**Table of crystals of space group P4/mmm that contain tin with their elastic constant C44, Poisson's ratio and maximum zone-centre phonon frequency without LO shift**

Here are 10 crystals of space group P4/mmm that contain tin with their elastic constant C44, Poisson's ratio and maximum zone-centre phonon frequency without LO shift. The values come from PBEsol calculations run in VASP.

| crystal | C44 (GPa) | Poisson's ratio | max. phonon at Γ, no LO shift (cm⁻¹) |
|---|---|---|---|
| AuPdSn4 | 5.1 | 0.449 | 155.3 |
| CoAuSn4 | 18.9 | 0.372 | 173.7 |
| CdSnS2 | 21.5 | 0.308 | 199.1 |
| NiPt2Sn | 82.1 | 0.333 | 199.5 |
| NiPd2Sn | 84.5 | 0.322 | 223.4 |
| Co2AuSn | 113.0 | 0.319 | 239.2 |
| Ni4CuAgSn2 | 96.0 | 0.391 | 246.0 |
| Co2NiSn | 119.2 | 0.313 | 272.7 |
| Mg4GeSn | 35.1 | 0.217 | 303.6 |
| Ca6SiSnO2 | 53.0 | 0.178 | 365.6 |

Crystals with a higher maximum zone-centre phonon frequency without LO shift mostly have a lower Poisson's ratio, though not in every case. Ni4CuAgSn2 and CdSnS2 go against it. The maximum zone-centre phonon frequency without LO shift of Ni4CuAgSn2 is higher than that of CdSnS2 (246.0 cm⁻¹ and 199.1 cm⁻¹), but the Poisson's ratio of Ni4CuAgSn2 is higher: 0.391 compared with 0.308. For the 3 crystals that contain gold, the mean maximum zone-centre phonon frequency without LO shift is 189.4 cm⁻¹. For all the others it is 258.6 cm⁻¹.